The table below covers 7 crystals that contain platinum. Its columns give the mean nearest-neighbour distance, band gap and effective hole mass. None of these values was measured. They come from optB88-vdW calculations in SIESTA 5.4.2.

| crystal | mean nearest-neighbour distance (Å) | band gap (eV) | hole mass (mₑ) |
|---|---|---|---|
| Rb2Pt3Se4 (Fmmm) | 2.75 | 0.8 | 0.580 |
| Rb2Pt3Se2S2 (Cmmm) | 2.68 | 1.0 | 0.819 |
| Rb2Pt3Se2S2 (Fmm2) | 2.66 | 1.0 | 0.792 |
| Rb2Pt3S4 (Fmmm) | 2.62 | 1.2 | 0.916 |
| HfPtS4 (P2/m) | 2.47 | 0.6 | 0.583 |
| PtSnS4 (C2/m) | 2.47 | 0.6 | 0.570 |
| PtSnS4 (P2/m) | 2.47 | 0.6 | 0.437 |

The largest effective hole mass belongs to Rb2Pt3S4 (0.916 mₑ). The smallest effective hole mass belongs to PtSnS4 (P2/m) (0.437 mₑ). Crystals with a larger band gap tend to have a larger effective hole mass as well. The tendency does not always hold. For Rb2Pt3Se4 the band gap is 0.8 eV, for HfPtS4 it is 0.6 eV. The effective hole mass of Rb2Pt3Se4 is 0.580 mₑ, which is smaller than the 0.583 mₑ of HfPtS4. The 4 crystals that contain rubidium have a mean effective hole mass of 0.777 mₑ. For the others the mean is 0.530 mₑ.